Calculations with PBEsol in CP2K gave the mean nearest-neighbour distance and band gap of 12 films that contain cadmium. The table below shows the results.

<table>
<tr><th>crystal</th><th>crystal structure</th><th>film</th><th>mean nearest-neighbour distance (Å)</th><th>band gap (eV)</th></tr>
<tr><td>CdPbF4(001)</td><td>–</td><td>8 Å, Cd at the surface</td><td>2.2896</td><td>3.605</td></tr>
<tr><td>V2CdO6(010)</td><td>C2/m</td><td>5.4 Å</td><td>1.7469</td><td>2.587</td></tr>
<tr><td>CdPbSe2(10-10)</td><td>P6_3mc</td><td>3.7 Å</td><td>2.6659</td><td>1.124</td></tr>
<tr><td>CdO(11-20)</td><td>wurtzite</td><td>3.6 Å</td><td>2.2155</td><td>1.121</td></tr>
<tr><td>ZnCdO2(010)</td><td>Pmc2_1</td><td>6.0 Å</td><td>1.9694</td><td>1.040</td></tr>
<tr><td>CdSe(11-20)</td><td>NiAs type</td><td>10.2 Å</td><td>2.7009</td><td>0.630</td></tr>
<tr><td>CdGeAs2(110)</td><td>I-42d</td><td>8.4 Å</td><td>2.4914</td><td>0.548</td></tr>
<tr><td>Sr3Cd2S5(001)</td><td>–</td><td>15 Å, Cd at the surface</td><td>2.7971</td><td>0.406</td></tr>
<tr><td>In3Cd(0001)</td><td>P6_3/mmc</td><td>8.1 Å</td><td>3.2574</td><td>0.000</td></tr>
<tr><td>SrCd(110)</td><td>–</td><td>11 Å, Sr at the surface</td><td>3.3665</td><td>0.000</td></tr>
<tr><td>BaSrCd2(110)</td><td>–</td><td>11 Å, Ba at the surface</td><td>3.4049</td><td>0.000</td></tr>
<tr><td>CdGeTe2(100)</td><td>–</td><td>12 Å, Cd at the surface</td><td>2.9066</td><td>0.000</td></tr>
</table>

The mean nearest-neighbour distance and the band gap tend to move in opposite directions. A larger mean nearest-neighbour distance usually goes with a smaller band gap. Compare CdPbF4(001) and ZnCdO2(010). The mean nearest-neighbour distance is 2.2896 Å for CdPbF4(001) and 1.9694 Å for ZnCdO2(010). The band gap is 3.605 eV for CdPbF4(001) and 1.040 eV for ZnCdO2(010). So CdPbF4(001) has the larger mean nearest-neighbour distance but the larger band gap. Among these crystals, the mean nearest-neighbour distance is largest for BaSrCd2(110) and smallest for V2CdO6(010). The values are 3.4049 Å and 1.7469 Å.